### Calculated elastic constant C12, Drude plasma energy and Poisson's ratio for crystals with the bcc structure

The table lists 6 crystals with the bcc structure with their elastic constant C12, Drude plasma energy and Poisson's ratio. I calculated all values with PBEsol in VASP 6.6.1.

```
crystal  C12 (GPa)  Drude plasma energy (eV)  Poisson's ratio
V              152                     8.439             0.42
Tl              34                     8.709             0.40
Rb               3                     3.807             0.36
Ta             170                     9.104             0.35
K                4                     4.234             0.34
Mo             174                     8.831             0.31
```

Of all entries, Ta shows the highest Drude plasma energy, 9.104 eV. At the other end is Rb, with 3.807 eV. On the whole, the elastic constant C12 follows the Drude plasma energy: a higher Drude plasma energy mostly comes with a higher elastic constant C12. I note an exception in Tl and V. The Drude plasma energy is 8.709 eV for Tl and 8.439 eV for V, and the elastic constant C12 is 34 GPa and 152 GPa, so the elastic constant C12 of Tl is lower. Tl and Mo share almost the same Drude plasma energy, at 8.709 eV and 8.831 eV, but their elastic constant C12 differs, 34 GPa for Tl and 174 GPa for Mo.